**Substitution energy, change in volume per atom and distance to the site's neighbours across silicon-doped crystals**

The substitution energy, change in volume per atom and distance to the site's neighbours shown below for 11 silicon-doped crystals were calculated with MACE-MPA-0, with every run done in MACE 0.3.16.

```
crystal       crystal structure                      defect  substitution energy (eV)  change in volume (%)  mean distance to neighbours (Å)
AlGaAg2O4                 P-3m1  Si-doped, cell of 32 atoms                    -1.801                  -1.8                           1.8393
Fe2CoGe                   F-43m  Si-doped, cell of 32 atoms                    -0.779                  -0.8                           2.4443
ZrAl2                  P6_3/mmc  Si-doped, cell of 36 atoms                     0.167                  -0.6                           2.6610
Ga2In3Sb3As2                 Cm  Si-doped, cell of 30 atoms                     0.809                  -0.9                           2.4838
AlGaIn2Sb3As                 Cm  Si-doped, cell of 32 atoms                     0.881                  -1.7                           2.5766
Al2Ga3InSb6                P31m  Si-doped, cell of 36 atoms                     0.990                  -0.3                           2.6480
B2PN                        R3m  Si-doped, cell of 28 atoms                     1.475                  -0.4                           1.9367
Al2InAsP2                  P3m1  Si-doped, cell of 24 atoms                     1.723                   1.3                           2.4408
SrN6                       Fddd  Si-doped, cell of 42 atoms                     2.341                   1.5                           1.6290
YN                     P6_3/mmc  Si-doped, cell of 48 atoms                     4.936                   2.4                           2.6359
YSc2N3                     Immm  Si-doped, cell of 30 atoms                     5.310                   3.7                           2.5558
```

The highest substitution energy in the table, 5.310 eV, is found for Si-doped YSc2N3. At the other end, Si-doped AlGaAg2O4 has the lowest substitution energy, -1.801 eV. Sorting the table by change in volume per atom shows the substitution energy mostly increasing along with it. The trend has exceptions. Si-doped Fe2CoGe has a larger change in volume per atom than Si-doped AlGaIn2Sb3As (-0.8 % against -1.7 %), yet its substitution energy, -0.779 eV, is lower than that of Si-doped AlGaIn2Sb3As, 0.881 eV. Mean substitution energy: 3.515 eV for the 4 crystals that contain nitrogen, 0.284 eV for all others. The defects are neutral, and their energies are for atoms exchanged with the pure elements.